Calculated quantities: band gap, formation energy and elastic constant C44. Set: 8 crystals that contain zirconium. Method: PBE+D3(BJ). Program: VASP 6.6.1.

```
crystal    structure  band gap (eV)  formation energy (eV/atom)  C44 (GPa)
ZrO2       CdI2 type          3.935                       −3.24          3
CeZrS2O2         R3m          1.109                       −2.54          8
ZrHfI2N2         R3m          0.784                       −1.64         11
ZrPtS4          P3m1          0.382                       −1.04         11
Zr2HfSeS5       P3m1          0.333                       −1.62         13
ZrWS4          P-6m2          0.000                       −1.12          9
ZrSiTe        P4/nmm          0.000                       −0.89         68
ZrMoS4         P-6m2          0.000                       −1.15          8
```

The highest elastic constant C44 in the table belongs to ZrSiTe (68 GPa), the lowest to ZrO2 (3 GPa). In general, where the formation energy is higher, the elastic constant C44 is higher too. ZrWS4 and Zr2HfSeS5 deviate from this tendency. ZrWS4 has the higher formation energy of the two (−1.12 eV/atom against −1.62 eV/atom), yet its elastic constant C44 is lower than that of Zr2HfSeS5 (9 GPa against 13 GPa). ZrMoS4 and ZrHfI2N2 also run counter to the tendency. Of the two, ZrMoS4 has the higher formation energy (−1.15 eV/atom versus −1.64 eV/atom), while its elastic constant C44 is lower (8 GPa versus 11 GPa).